## Point defects in crystals that contain tantalum compared by distance to the site's neighbours and gap between filled and empty levels

Below you will find 12 point defects in crystals that contain tantalum, each with its distance to the site's neighbours and gap between filled and empty levels. These numbers were calculated, not measured: the method is PBEsol, and the program is the unnamed code.

```
crystal	crystal structure	defect	mean distance to neighbours (Å)	gap between filled and empty levels (eV)
Ta2O5	C2/c	Ir-doped, cell of 28 atoms	1.96	0.00
Ta3S5	P1	5% Cl	2.52	0.00
TaNbP2	Imm2	Si-doped, cell of 36 atoms	2.56	0.00
TaAs	I4_1md	Ti-doped, cell of 36 atoms	2.57	0.00
TaP	I4_1md	Mo-doped, cell of 36 atoms	2.49	0.00
KTaO3	cubic perovskite	8.33% N	2.02	0.00
Sr2TaAlO6	Fm-3m	Zn-doped, cell of 40 atoms	1.99	0.00
TaTe4	P4/mcc	W-doped, cell of 40 atoms	2.83	0.00
K2TaSbO6	P4/mmm	3.33% N	2.01	0.23
Y2TaNbO8	P1	N-doped, cell of 24 atoms	2.26	0.42
TaCu3Se4	P-43m	Te-doped, cell of 32 atoms	2.59	1.46
CaTa4O11	P6_322	Nb-doped, cell of 32 atoms	1.99	3.41
```

The gap between filled and empty levels does not follow the distance to the site's neighbours in any clear way for these crystals. The distance to the site's neighbours runs from 1.96 Å for Ir-doped Ta2O5 up to 2.83 Å for W-doped TaTe4.

Si-doped TaNbP2 and Te-doped TaCu3Se4 are close in distance to the site's neighbours, 2.56 Å against 2.59 Å, yet they differ clearly in gap between filled and empty levels, 0.00 eV against 1.46 eV. On average, the distance to the site's neighbours is 2.04 Å for the 6 crystals that contain oxygen and 2.59 Å for the remaining ones.